Listed below are 19 crystals of space group Fm-3m with their minimum direct gap and density, calculated in VASP 6.6.1 at the LDA level.

```
crystal,minimum direct gap (eV),density (g/cm³)
Cs2LiYF6,7.752,5.06
Sr2HfSnO6,4.216,7.11
Ba2TaAlO6,3.535,7.78
Ba2ZrHfO6,3.274,7.48
SrHf2PbO6,3.237,9.20
Ba2ScTaO6,3.067,7.36
Ba2MgWO6,2.923,7.52
Sr2ZrPbO6,2.830,6.59
CsTlF3,2.199,6.46
Rb2SnCl6,2.149,3.58
Ba2NbBiO6,2.040,7.23
SrTi2PbO6,1.911,6.94
TaInGe2O6,1.632,6.93
YTaGe2O6,1.368,6.20
LiHf2BiO6,1.032,8.48
K3Sb,0.980,2.88
KZr2BiO6,0.920,6.38
TaPb2BiO6,0.640,9.94
Sr2FeI6,0.393,5.80
```

- In the table, the density of TaPb2BiO6 (9.94 g/cm³) is the highest, and that of K3Sb (2.88 g/cm³) the lowest.
- Within this table, knowing the density of a crystal does not indicate its minimum direct gap.
- A mean density of 7.51 g/cm³ is found for the 14 crystals that contain oxygen, compared with 4.76 g/cm³ for the rest.